The table gives density, lattice parameter a and formation energy for 8 crystals of space group P3m1 that contain carbon, calculated with PBEsol in VASP.

```
crystal     density (g/cm³)  a (Å)  formation energy (eV/atom)
TiSi5C6               3.351  3.108                       −0.20
HfCrC                10.705  3.035                       −0.30
SrSiCO                3.477  3.604                        0.04
CdSiCO                5.044  3.345                        0.27
HfV2CN2               9.222  3.031                       −1.13
NbGe2Pb2C             8.383  3.310                        0.71
TiTa3Nb4C4           10.287  3.092                       −0.60
Al5Ga5P2C6            4.211  3.441                        0.17
```

As a rule, though with exceptions, a crystal with a higher formation energy here also has a larger lattice parameter a. Not every pair follows the tendency. NbGe2Pb2C has a higher formation energy than SrSiCO (0.71 eV/atom and 0.04 eV/atom), but its lattice parameter a is smaller (3.310 Å and 3.604 Å).